## Table of minimum direct gap, effective electron mass and mean nearest-neighbour distance for crystals that contain yttrium

This table gathers calculated minimum direct gap, effective electron mass and mean nearest-neighbour distance for 14 crystals that contain yttrium. The calculations were done in VASP 6.6.1 with PBEsol.

| crystal | structure | minimum direct gap (eV) | electron mass (mₑ) | mean nearest-neighbour distance (Å) |
|---|---|---|---|---|
| Y2TiSiO7 | Cm | 4.41 | 2.85 | 1.81 |
| Y4Ti3SnO14 | R-3m | 3.03 | 1.52 | 2.02 |
| LaY3O6 | P3m1 | 4.24 | 0.95 | 2.30 |
| LaLu2YO6 | Pm | 3.53 | 0.59 | 2.23 |
| YAlO3 | R3 | 4.04 | 0.58 | 1.98 |
| NaYF4 | R-3m | 6.78 | 0.56 | 2.25 |
| Y3ClO4 | P4/mmm | 2.03 | 0.50 | 2.33 |
| YGaCu2S4 | I-4 | 1.41 | 0.27 | 2.33 |
| YSc4Al2N7 | Cm | 1.02 | 0.27 | 2.12 |
| Y3Au3Sb4 | I-43d | 0.80 | 0.25 | 2.83 |
| YTlTe2 | I4/mcm | 0.48 | 0.25 | 3.12 |
| Y2GaN3 | I4/mmm | 0.69 | 0.24 | 2.18 |
| Ba2YInSe5 | Cmc2_1 | 1.06 | 0.20 | 2.80 |
| YIn4N5 | R-3m | 0.52 | 0.10 | 2.34 |

The mean nearest-neighbour distance and the effective electron mass mostly move in opposite directions here. Not every pair fits. Y3ClO4 has a mean nearest-neighbour distance of 2.33 Å and Y2GaN3 one of 2.18 Å, so the mean nearest-neighbour distance of Y3ClO4 is larger, but the effective electron mass of Y3ClO4 is larger: 0.50 mₑ, compared with 0.24 mₑ for Y2GaN3. The mean nearest-neighbour distance spans from 1.81 Å for Y2TiSiO7 to 3.12 Å for YTlTe2.